# Calculated distance to the site's neighbours, maximum gap near the Fermi level and change in volume per atom for point defects in crystals that contain aluminium

Distance to the site's neighbours, maximum gap near the Fermi level and change in volume per atom were calculated for 9 point defects in crystals that contain aluminium with PBE in Quantum ESPRESSO and are collected below.

```
crystal    crystal structure                                             defect  mean distance to neighbours (Å)  max. gap near the Fermi level (eV)  change in volume (%)
AlGaO3                  C2/m                                             25% Zn                             1.93                                2.80                 2.635
AlGa5N6                 P31m                                            16.7% C                             1.98                                2.02                 2.174
ScAlN2                  C2/m                         Si-doped, cell of 24 atoms                             2.07                                1.17                 0.525
CaAlF5                  C2/c                         In-doped, cell of 28 atoms                             2.08                                5.86                 5.122
Al5GaAsP5                 Cm                                              20% S                             2.42                                1.50                -0.744
Al5SbAs4                 R3m                          S-doped, cell of 30 atoms                             2.50                                0.25                -0.241
AlAs             zinc blende                         Se-doped, cell of 32 atoms                             2.59                                1.35                -0.004
AlP                    I-4m2  6.25% Pb, −0.8% biaxial strain in the (001) plane                             2.68                                1.01                 1.764
ScAlO3                  Pnma                                           8.33% As                             2.69                                1.07                24.908
```

Range of maximum gap near the Fermi level: from 0.25 eV for S-doped Al5SbAs4 to 5.86 eV for In-doped CaAlF5. Crystals with a larger maximum gap near the Fermi level mostly have a smaller distance to the site's neighbours. Counterexample: maximum gap near the Fermi level of In-doped CaAlF5 is larger than that of AlGa5N6 with 16.7% C (5.86 eV, 2.02 eV), yet the distance to the site's neighbours of In-doped CaAlF5 is larger (2.08 Å, 1.98 Å).